### Worked example: elastic constant C11, elastic constant C12 and volume per atom of crystals that contain strontium

Here are 8 crystals that contain strontium together with their elastic constant C11, elastic constant C12 and volume per atom. These values are calculated, not measured: the method is PET-OMat-S+D3(BJ), and the program is UPET 0.3.1.

| crystal | structure | C11 (GPa) | C12 (GPa) | volume per atom (Å³) |
|---|---|---|---|---|
| Cs2SrZnBr6 | I4/m | 33 | 14.8 | 34.939 |
| Sr3SbCl3 | Pm-3m | 76 | 5.9 | 34.763 |
| Sr2VGaO6 | Fm-3m | 280 | 109.3 | 11.630 |
| SrReH9 | P6_3/mmc | 84 | 2.9 | 8.839 |
| BaSrZr2O6 | P4/mmm | 312 | 79.2 | 14.610 |
| SrH2 | fluorite | 74 | 17.1 | 16.297 |
| SrTe2 | Pa-3 | 34 | 21.8 | 39.764 |
| Sr3Se2S | P-6m2 | 76 | 30.0 | 29.116 |

The volume per atom ranges from 8.839 Å³ for SrReH9 up to 39.764 Å³ for SrTe2. In most rows, the volume per atom is smaller when the elastic constant C11 is higher. This is a tendency rather than a strict rule. A departure from this is found for BaSrZr2O6 and SrReH9. Although the elastic constant C11 of BaSrZr2O6 is higher (312 GPa versus 84 GPa), its volume per atom is larger (14.610 Å³ versus 8.839 Å³).

These calculations say nothing about whether each crystal can be made, and a few exist only on paper.